Calculations with PET-OMat-S, carried out in UPET, give the Debye temperature and bulk modulus of the 10 crystals that contain selenium listed below.

| crystal | structure | elastic Debye temperature (K) | bulk modulus (GPa) |
|---|---|---|---|
| CoHSe2 | Cmcm | 270.7 | 77 |
| CaMnSeS | Cm | 321.8 | 61 |
| Ga4Si2SeS | I-4 | 349.3 | 57 |
| InAg2BSe4 | I-4 | 203.4 | 54 |
| ZnCd3Se3S | R3m | 210.4 | 49 |
| La4Se3 | R-3m | 196.2 | 49 |
| Cd6Te5Se | Cm | 158.2 | 36 |
| FeSe | wurtzite | 101.7 | 34 |
| BiSb3Te3Se3 | Cm | 155.9 | 17 |
| Rb4MoSe4 | P-43m | 135.6 | 13 |

On the whole, a higher Debye temperature goes with a higher bulk modulus in this table. For Ga4Si2SeS and CoHSe2 the tendency does not hold. With 349.3 K, the Debye temperature of Ga4Si2SeS is higher than the 270.7 K of CoHSe2, yet its bulk modulus, 57 GPa, is lower than 77 GPa. The bulk modulus spans from 13 GPa for Rb4MoSe4 up to 77 GPa for CoHSe2.